**Calculated densities of states near the Fermi level for crystals of two elements**

Calculations with WC in Elk supplied the densities of states near the Fermi level for the 10 crystals of two elements listed here. The crystal structures used here had previously been relaxed with PBE. No calculation was needed for the mean atomic mass, which is fixed by the composition of each crystal.

| crystal | mean atomic mass (u) | DOS within 0.2 eV of the Fermi level (states/eV per atom) |
|---|---|---|
| Sn3Te2 (P2_1/m) | 122.3 | 0.36 |
| InCu (P4/mmm) | 89.2 | 0.36 |
| TiGe2 (Fddd) | 64.4 | 0.37 |
| HfH2 (fluorite) | 60.2 | 0.42 |
| In5Sn (R32) | 115.5 | 0.47 |
| TiH2 (fluorite) | 16.6 | 0.58 |
| TeS3 (Im-3m) | 55.9 | 0.61 |
| SrHg (CsCl type) | 144.1 | 0.68 |
| TiTe (NiAs type) | 87.7 | 0.72 |
| TaCu2 (cubic Laves) | 102.7 | 1.81 |

In this table, the density of states near the Fermi level and the mean atomic mass show no clear relation to each other.